Computed elastic constant C13, elastic constant C11, shear modulus and elastic constant C33 for crystals of space group P-6m2

For each of 13 crystals of space group P-6m2, the table shows the elastic constant C13, elastic constant C11, shear modulus and elastic constant C33. These are calculated values (MACE-MPA-0, MACE 0.3.16).

<table>
<tr><th>crystal</th><th>C13 (GPa)</th><th>C11 (GPa)</th><th>shear modulus (GPa)</th><th>C33 (GPa)</th></tr>
<tr><td>AlGaIn2O4</td><td>35.12</td><td>243</td><td>64.5</td><td>360.5</td></tr>
<tr><td>AgSn3</td><td>47.29</td><td>53</td><td>3.5</td><td>59.9</td></tr>
<tr><td>GdGaGe</td><td>48.80</td><td>124</td><td>45.7</td><td>130.5</td></tr>
<tr><td>In2Ni3Pd</td><td>49.66</td><td>173</td><td>41.6</td><td>178.4</td></tr>
<tr><td>TiAl6Co</td><td>58.33</td><td>190</td><td>51.3</td><td>226.1</td></tr>
<tr><td>ZnIn2SiO6</td><td>60.01</td><td>195</td><td>31.2</td><td>60.6</td></tr>
<tr><td>VMnFe4</td><td>60.42</td><td>242</td><td>74.6</td><td>226.6</td></tr>
<tr><td>Fe3W3Sn2</td><td>85.36</td><td>205</td><td>37.6</td><td>213.5</td></tr>
<tr><td>Y2ScAlO6</td><td>117.36</td><td>213</td><td>65.6</td><td>227.1</td></tr>
<tr><td>Zr2HfNbN4</td><td>173.63</td><td>515</td><td>160.4</td><td>534.7</td></tr>
<tr><td>VWN2</td><td>184.80</td><td>578</td><td>154.3</td><td>586.6</td></tr>
<tr><td>RhRu3</td><td>187.93</td><td>642</td><td>191.8</td><td>584.8</td></tr>
<tr><td>NiAgIr6</td><td>203.40</td><td>469</td><td>100.2</td><td>432.2</td></tr>
</table>

The elastic constant C33 mostly goes up with the shear modulus. GdGaGe and Fe3W3Sn2 go against this. GdGaGe has the higher shear modulus (45.7 GPa against 37.6 GPa), yet its elastic constant C33 is lower (130.5 GPa against 213.5 GPa). RhRu3 has the highest shear modulus in the table, at 191.8 GPa. AgSn3 has the lowest shear modulus, at 3.5 GPa.